**Density, volume per atom and band gap of crystals of space group P1**

Below are the density, volume per atom and band gap for 10 crystals of space group P1, calculated with PBE as implemented in the unnamed code.

```
crystal,density (g/cm³),volume per atom (Å³),band gap (eV)
SiSn6Pb5,6.45,38.10,0.0
In7Sb3As3P,5.30,31.89,0.0
Ga4Te5S,4.98,31.66,0.5
Sn4S3O5,5.47,16.45,0.2
Si2GeSn3C4,5.68,15.59,0.6
TiSi2GeN4O2,3.18,13.82,2.7
YSc2Al2InN6,4.35,13.72,2.4
Ta5NbCN2,14.07,13.61,0.0
YGa9In2N12,5.96,12.94,1.2
ScNb2VB4,6.02,11.21,0.0
```

There is a general tendency for the band gap to be smaller where the density is higher, with some exceptions. The trend breaks for YGa9In2N12 relative to In7Sb3As3P, where a higher density (5.96 g/cm³ rather than 5.30 g/cm³) comes with a band gap that is larger, namely 1.2 eV rather than 0.0 eV. YGa9In2N12 and ScNb2VB4 have nearly the same density (5.96 g/cm³ and 6.02 g/cm³), yet their band gap differs clearly, at 1.2 eV and 0.0 eV. The density spans from 3.18 g/cm³ for TiSi2GeN4O2 up to 14.07 g/cm³ for Ta5NbCN2. As is usual for PBE, the calculated band gaps are likely smaller than the measured ones.